Calculated maximum gap near the Fermi level, defect formation energy, maximum atomic spin moment and maximum shift of a host atom across gallium vacancies

Using PBEsol in Quantum ESPRESSO, we calculated the maximum gap near the Fermi level, defect formation energy, maximum atomic spin moment and maximum shift of a host atom of 12 gallium vacancies, and the results are listed below.

```
crystal    crystal structure                                                                  defect  max. gap near the Fermi level (eV)  defect formation energy (eV)  max. spin moment of an atom (μB)  max. shift of a host atom (Å)
SrLaGaO4                I4mm                                            Ga vacancy, cell of 34 atoms                                 3.0                         8.504                             0.292                           0.22
Ga4GeO8                 C2/m                              Ga vacancy (6-fold site), cell of 25 atoms                                 2.2                         9.998                             0.541                           0.30
Al3GaO6                   R3                                            Ga vacancy, cell of 39 atoms                                 4.6                         9.075                             0.391                           0.22
GaAlP2                   R3m  Ga vacancy, +4.5% biaxial strain in the (0001) plane, cell of 27 atoms                                 0.9                         4.614                             0.280                           0.18
AlGaO3                    R3                              Ga vacancy (6-fold site), cell of 39 atoms                                 3.8                         9.647                             0.253                           0.53
Ga2O3                   R-3c                                            Ga vacancy, cell of 39 atoms                                 2.6                         9.352                             0.388                           0.26
LaGaO3                  R-3c                                            Ga vacancy, cell of 29 atoms                                 3.8                         8.870                             0.346                           0.23
ScGa2InO6              P-3m1                                            Ga vacancy, cell of 29 atoms                                 2.1                         9.600                             0.448                           0.21
AlGa2InO6                 Cm                              Ga vacancy (site 1 of 2), cell of 29 atoms                                 1.9                         9.551                             0.490                           0.49
Ga3InO6                   R3                              Ga vacancy (site 2 of 3), cell of 39 atoms                                 2.2                         9.143                             0.333                           0.20
GaAlN2                 P-4m2                                            Ga vacancy, cell of 31 atoms                                 2.1                         7.620                             0.442                           0.17
GaN                 wurtzite                                            Ga vacancy, cell of 35 atoms                                 1.4                         7.563                             0.473                           0.22
```

There is a general tendency for the maximum shift of a host atom to be larger in crystals whose defect formation energy is higher. Exceptions exist. Take the Ga vacancy in ScGa2InO6: its defect formation energy, 9.600 eV, is higher than that of the Ga vacancy in LaGaO3, 8.870 eV. Yet its maximum shift of a host atom, 0.21 Å, is smaller than that of the Ga vacancy in LaGaO3, 0.23 Å. The defects here carry no charge. Energies are given for atoms exchanged with the pure elements.